The table covers 8 crystals of space group P-6m2. Its columns give the volume per atom and density, as calculated with r2SCAN in GPAW.

| crystal | volume per atom (Å³) | density (g/cm³) |
|---|---|---|
| NbMo2N3 | 10.23 | 8.84 |
| Zn2PH | 15.95 | 4.23 |
| TaCo6Mo | 11.47 | 11.41 |
| V2SiAs2S2 | 17.80 | 4.58 |
| NbCo6Si2Ge4 | 12.30 | 8.23 |
| RbIn6Au4 | 23.55 | 10.01 |
| AgAu2Sn3 | 23.04 | 10.30 |
| NbCo4W | 12.12 | 11.70 |

These crystals show no clear trend in the density with the volume per atom. Density is the mean atomic mass divided by the volume per atom. With the mass in u and the volume in Å³, the quotient times 1.6605 gives the density in g/cm³. NbCo6Si2Ge4 and NbCo4W show how the density can differ at a similar volume per atom. The volume per atom is 12.30 Å³ and 12.12 Å³. The density is 8.23 g/cm³ and 11.70 g/cm³. RbIn6Au4 has the largest volume per atom in the table (23.55 Å³). The smallest belongs to NbMo2N3 (10.23 Å³).